In this table, 16 crystals of space group Pmm2 that contain phosphorus appear with their lattice parameter a, Debye temperature, shear modulus and longitudinal speed of sound. None of the numbers were measured. All were calculated with PET-OMat-S in UPET.

```
crystal     a (Å)  elastic Debye temperature (K)  shear modulus (GPa)  longitudinal speed of sound (km/s)
In4BiSbP2    4.47                          197.5                   20                               3.510
GaIn3SbP3    4.23                          264.6                   28                               4.312
Al2In2As3P   4.16                          306.4                   33                               4.855
AlIn5P6      4.15                          314.9                   33                               4.986
ZnSnAsP      4.14                          301.2                   34                               4.627
AlInAsP      4.11                          327.2                   34                               5.133
AlGaSbP      4.13                          331.8                   36                               5.090
Ga4SbAs2P    4.11                          310.8                   37                               4.646
Al5GaAs5P    4.03                          387.4                   41                               5.788
Ga5InP6      3.94                          386.9                   44                               5.627
TaNb3As2P2   3.40                          441.9                   97                               6.076
Nb3VP4       3.30                          568.4                  112                               7.290
TaNb3P4      3.33                          523.7                  121                               6.837
TaNbP2       3.33                          493.3                  123                               6.439
TaVMo2P4     3.22                          537.1                  123                               6.744
TaWMo2P4     3.23                          505.6                  135                               6.417
```

Crystals with a larger lattice parameter a mostly have a lower shear modulus, though not every pair follows this. Not every pair follows this. AlGaSbP has a larger lattice parameter a than AlInAsP, 4.13 Å against 4.11 Å, yet its shear modulus is higher: 36 GPa against 34 GPa. Of the entries, 5 contain tantalum. Their mean lattice parameter a is 3.30 Å, while the remaining crystals average 4.07 Å. The largest lattice parameter a in the table belongs to In4BiSbP2, at 4.47 Å, and the smallest to TaVMo2P4, at 3.22 Å.